Calculations with PBEsol, performed in VASP 6.6.1, provide the formation energy and mean nearest-neighbour distance of the 11 crystals that contain gallium shown below.

```
crystal        structure  formation energy (eV/atom)  mean nearest-neighbour distance (Å)
ScGaGeSe4          I-4m2                       -0.72                                 2.66
Al4GaAs5            Imm2                       -0.41                                 2.46
GaAlP2                Cm                       -0.49                                 2.36
Ti3Ga2Ni3B          Amm2                       -0.39                                 2.32
AlGaS3                Cm                       -0.84                                 2.29
Sc4AlGaIn2N8        Fmm2                       -1.11                                 2.17
Ca3Ga3GeSn2H3         R3                       -0.45                                 2.11
Ga3SbN2           P6_3mc                       -0.25                                 2.08
Ga2InN3               Cm                       -0.37                                 1.98
GdGa3B3              R3m                        0.16                                 1.96
VGaC2               P3m1                        0.48                                 1.94
```

As a rule, though with some exceptions, the formation energy is lower for crystals whose mean nearest-neighbour distance is larger. Against this tendency, the formation energy of Al4GaAs5 is higher than that of Sc4AlGaIn2N8, -0.41 eV/atom as opposed to -1.11 eV/atom, even though Al4GaAs5 has the larger mean nearest-neighbour distance of the two (2.46 Å as opposed to 2.17 Å). The largest mean nearest-neighbour distance belongs to ScGaGeSe4 (2.66 Å), the smallest to VGaC2 (1.94 Å).